The table lists the formation energy, volume per atom and density of 20 crystals that contain carbon, calculated with PBEsol in VASP. The mean atomic mass is taken from the formulas. It is not an output of the calculations.

| crystal | formation energy (eV/atom) | volume per atom (Å³) | density (g/cm³) | mean atomic mass (u) |
|---|---|---|---|---|
| Al5Ga3C2O8 (P1) | −1.982 | 12.945 | 3.54 | 28 |
| Hf2Nb3CN4 (Cm) | −1.406 | 10.997 | 10.63 | 70 |
| Nb8CN7 (C2/m) | −1.278 | 10.474 | 8.46 | 53 |
| Sc2Hf3C4N (R3m) | −1.052 | 12.090 | 9.44 | 69 |
| Ta2NbCN2 (Pm) | −1.006 | 11.491 | 11.92 | 82 |
| Ta6CN2 (P312) | −0.945 | 13.252 | 15.67 | 125 |
| Zr4TaNbW2C8 (P-1) | −0.661 | 11.523 | 9.93 | 69 |
| Nb4WC5 (R-3m) | −0.483 | 10.843 | 9.43 | 62 |
| HfNb2C (P6_3/mmc) | −0.341 | 15.726 | 9.93 | 94 |
| TiMoC2 (P-3m1) | −0.228 | 10.459 | 6.66 | 42 |
| VWC (I-4m2) | −0.221 | 11.645 | 11.73 | 82 |
| Li6SeC (R-3m) | −0.200 | 11.546 | 2.38 | 17 |
| BaCd2SeC (P3m1) | −0.039 | 23.147 | 6.50 | 91 |
| HfAlC2 (P-6m2) | 0.003 | 13.126 | 7.26 | 57 |
| Rb4PdPtC4 (C2/m) | 0.023 | 25.762 | 4.46 | 69 |
| Si7GeSnC7 (P3m1) | 0.102 | 11.970 | 4.09 | 30 |
| Si6SnC (Pm) | 0.164 | 18.803 | 3.30 | 37 |
| Si4Ge3C (Cm) | 0.234 | 17.987 | 3.95 | 43 |
| SiSn2C (R3m) | 0.555 | 21.045 | 5.47 | 69 |
| HgSe2C2 (Pc) | 0.606 | 26.077 | 4.87 | 77 |

Crystals with a higher formation energy tend to have a larger volume per atom as well. Compared with Al5Ga3C2O8, TiMoC2 has a higher formation energy (−0.228 eV/atom versus −1.982 eV/atom) and yet a smaller volume per atom (10.459 Å³ versus 12.945 Å³). A further departure occurs for Li6SeC and Ta6CN2: although Li6SeC has a higher formation energy (−0.200 eV/atom versus −0.945 eV/atom), its volume per atom (11.546 Å³) is smaller than that of Ta6CN2 (13.252 Å³). Of all entries, HgSe2C2 has the highest formation energy, at 0.606 eV/atom, and Al5Ga3C2O8 the lowest formation energy, at −1.982 eV/atom. The 5 crystals that contain nitrogen have a mean formation energy of −1.137 eV/atom, the others one of −0.165 eV/atom.